Films that contain chlorine compared by ionisation energy, minimum direct gap and electron affinity

Here we look at 8 films that contain chlorine. For each one, the ionisation energy, minimum direct gap and electron affinity were computed with revTPSS, using VASP 6.6.1, and the results are collected in the table. Before these calculations, the crystal structures had been relaxed with a different method, PBEsol.

| crystal | crystal structure | film | ionisation energy (eV) | minimum direct gap (eV) | electron affinity (eV) |
|---|---|---|---|---|---|
| Mg2BrCl3(11-20) | P-6m2 | 10.8 Å | 6.69 | 3.5 | 3.253 |
| BaHCl(100) | P4/nmm | 10.9 Å | 4.74 | 3.7 | 1.014 |
| Cs2TeCl6(111) | Fm-3m | 18.1 Å | 6.02 | 2.9 | 3.246 |
| CsCl(110) | CsCl type | 11.5 Å | 5.48 | 4.7 | 0.730 |
| Cs2TiBr2Cl4(110) | Imm2 | 18.0 Å | 6.17 | 1.9 | 4.293 |
| Cs2TiCl6(111) | Fm-3m | 17.6 Å | 6.68 | 2.5 | 4.217 |
| LiCl(001) | rock salt | 7.6 Å | 7.08 | 6.2 | 0.945 |
| NaClO3(001) | P2_1/m | 6.2 Å | 6.78 | 5.7 | 1.090 |

The largest minimum direct gap belongs to LiCl(001) (6.2 eV), the smallest to Cs2TiBr2Cl4(110) (1.9 eV). As a rough rule, crystals with a larger electron affinity tend to have a smaller minimum direct gap. Not every pair follows this rule. Mg2BrCl3(11-20) has a larger electron affinity than Cs2TeCl6(111) (3.253 eV against 3.246 eV), yet its minimum direct gap is larger: 3.5 eV against 2.9 eV.